Calculated band gaps of crystals of three elements

Using VASP 6.6.1 and LAK, we calculated the band gaps for 11 crystals of three elements, and the table shows the results. The atomic positions and cell shapes come from an earlier relaxation with rVV10. The mean atomic mass is simply worked out from the formula, not calculated like the other properties.

```
crystal    structure  mean atomic mass (u)  band gap (eV)
BaSnO2        Cmc2_1                    72          1.745
Ge2SeS        Pmc2_1                    64          1.503
WMoS4          P-6m2                    68          0.953
CdSnO2        Cmc2_1                    66          0.746
Pb2SO          P-4m2                   116          0.665
GeSb2Te4         R3m                   118          0.234
TiAlI6            R3                   105          0.000
W3Te2Se4        P3m1                   125          0.000
IrOsSe4         P2/m                   116          0.000
Pt3Te2Se4       P3m1                   128          0.000
TiCrI6            R3                   108          0.000
```

Look down the table and a trend appears: crystals whose mean atomic mass is higher usually have a band gap that is smaller. The trend does not hold for GeSb2Te4 and TiAlI6. With 118 u against 105 u, GeSb2Te4 is the one whose mean atomic mass is higher, but its band gap is larger (0.234 eV against 0.000 eV). Split the table in two. The 3 crystals that contain oxygen average 1.052 eV in band gap, the others 0.336 eV.